**Crystals of space group Pmma that contain copper: density, formation energy and lattice parameter a**

For 9 crystals of space group Pmma that contain copper we calculated the density, formation energy and lattice parameter a with PET-OMat-S, using UPET, and the results are collected in the following table.

| crystal | density (g/cm³) | formation energy (eV/atom) | a (Å) |
|---|---|---|---|
| ZrTaCu2 | 10.2 | 0.0311 | 4.0272 |
| ZrNbCu2 | 7.9 | 0.0204 | 4.1087 |
| ZrTiCu2 | 6.9 | -0.0716 | 4.1288 |
| ZrHfCu2 | 9.5 | -0.1386 | 4.1519 |
| CuRh | 10.5 | 0.1171 | 4.3234 |
| CuW | 14.6 | 0.3450 | 4.4078 |
| Nb2Co2CuAg | 9.1 | 0.1981 | 5.0562 |
| Cu3AuSn4 | 8.7 | -0.0553 | 5.2878 |
| CuAuSn2 | 9.5 | -0.0995 | 5.3964 |

Of the crystals in the table, CuAuSn2 has the largest lattice parameter a, at 5.3964 Å, and ZrTaCu2 has the smallest lattice parameter a, at 4.0272 Å. Knowing the density of a crystal here tells us little about its lattice parameter a.